## Calculated band gap, electron affinity and ionisation energy of films that contain antimony

The band gap, electron affinity and ionisation energy of 13 films that contain antimony are listed in the table below. All values were calculated at the LAK level with VASP. Prior to these calculations, all structures were relaxed at the PBE level.

| crystal | crystal structure | film | band gap (eV) | electron affinity (eV) | ionisation energy (eV) |
|---|---|---|---|---|---|
| CoSbS(001) | P2_13 | 8.8 Å | 0.5 | 4.437 | 4.9 |
| BiSb(11-20) | R3m | 9.0 Å | 0.2 | 4.190 | 4.4 |
| B2SbAs(11-20) | P3m1 | 3.6 Å | 1.2 | 4.174 | 5.4 |
| In5Sb3As2(100) | I-4m2 | 9.2 Å | 0.9 | 3.924 | 4.8 |
| AlSb(110) | zinc blende | 17.6 Å | 1.1 | 3.920 | 5.0 |
| Al2InSbP2(010) | – | 12 Å, Sb at the surface | 0.7 | 3.897 | 4.6 |
| Ga2SbAs(11-20) | P3m1 | 10.6 Å | 1.1 | 3.879 | 5.0 |
| Al2GaSb3(11-20) | P3m1 | 8.8 Å | 1.1 | 3.852 | 4.9 |
| ZnSb(100) | Pbca | 9.4 Å | 1.1 | 3.831 | 5.0 |
| GaInSb2(11-20) | P3m1 | 4.5 Å | 1.5 | 3.668 | 5.2 |
| InSb(10-10) | wurtzite | 4.0 Å | 1.4 | 3.576 | 4.9 |
| Al2GaSb2As(11-20) | P3m1 | 4.3 Å | 1.8 | 3.528 | 5.3 |
| Al2SbAs(11-20) | R3m | 4.2 Å | 2.1 | 3.527 | 5.6 |

Of all entries, CoSbS(001) shows the largest electron affinity (4.437 eV) and Al2SbAs(11-20) the smallest (3.527 eV). Crystals with a larger band gap tend to have a smaller electron affinity. An exception is found for B2SbAs(11-20) and Al2InSbP2(010). The band gap of B2SbAs(11-20) is larger (1.2 eV against 0.7 eV), yet its electron affinity is larger (4.174 eV against 3.897 eV).